Calculated volume per atom and density for crystals of space group Fm-3m that contain oxygen

We calculate the volume per atom and density of 8 crystals of space group Fm-3m that contain oxygen with PET-OMat-S, running UPET, and collect the results in this table. The mean atomic mass column needs only the formula of each crystal, not a calculation.

\begin{tabular}{lrrr}
\hline
crystal & mean atomic mass (u) & volume per atom (Å³) & density (g/cm³) \\
\hline
Y2ScAlO6 & 34.57 & 11.489 & 5.00 \\
Ca2CrReO6 & 41.44 & 11.905 & 5.78 \\
Sr2AlBiO6 & 50.72 & 13.101 & 6.43 \\
Ba2LaTaO6 & 69.05 & 16.797 & 6.83 \\
Cd2CoTeO6 & 50.73 & 12.327 & 6.83 \\
Ba2YTaO6 & 64.05 & 15.500 & 6.86 \\
Ba2ScTaO6 & 59.66 & 14.373 & 6.89 \\
Ba2ZnOsO6 & 62.63 & 13.784 & 7.54 \\
\hline
\end{tabular}

As a rule, though not without exceptions, the volume per atom is larger where the mean atomic mass is higher. Compare Cd2CoTeO6 with Sr2AlBiO6: Cd2CoTeO6 has a higher mean atomic mass (50.73 u against 50.72 u), and still its volume per atom is smaller (12.327 Å³ against 13.101 Å³). Ba2LaTaO6 has the largest volume per atom in the table, at 16.797 Å³, and Y2ScAlO6 has the smallest, at 11.489 Å³.